**A table of density, formation energy and volume per atom for crystals that contain iridium**

Using VASP 6.6.1 with PBEsol, the density, formation energy and volume per atom were calculated for 8 crystals that contain iridium. The table below shows what came out. The column with the mean atomic mass is different from the others, because it depends only on the formula and not on any calculation.

```
crystal	mean atomic mass (u)	density (g/cm³)	formation energy (eV/atom)	volume per atom (Å³)
KNa2IrF6 (Fm-3m)	39	3.8	-2.0476	17.07
Ti4IrW3Si8 (Pm)	72	8.5	-0.4582	14.12
Sc3AgIr2 (P-3m1)	105	10.1	-0.7831	17.10
AlIr2Si2 (P-3m1)	94	10.6	-0.6477	14.67
NiPt2IrSi4 (Pm)	94	11.2	-0.7154	13.98
IrMoGe2 (P2_1)	108	12.1	-0.2079	14.91
Pt3IrSi3Ge (Pm)	117	13.0	-0.6912	14.97
IrBi2 (P2_1/c)	203	13.7	-0.0235	24.57
```

In this table, a higher mean atomic mass mostly comes with a higher density. We should read this as a tendency, since not every pair of crystals follows it. We can see an exception when we compare Sc3AgIr2 with NiPt2IrSi4. Sc3AgIr2 has the higher mean atomic mass (105 u against 94 u), and yet its density of 10.1 g/cm³ is lower than the 11.2 g/cm³ of NiPt2IrSi4. Why is Sc3AgIr2 the less dense of the two, even though its atoms are heavier? The answer is the room they take up. The volume per atom is 17.10 Å³ for Sc3AgIr2, against 13.98 Å³ for NiPt2IrSi4. Density is the mean atomic mass divided by the volume per atom, so the extra room more than makes up for the heavier atoms. The crystal with the highest density is IrBi2 (13.7 g/cm³), and the one with the lowest density is KNa2IrF6 (3.8 g/cm³).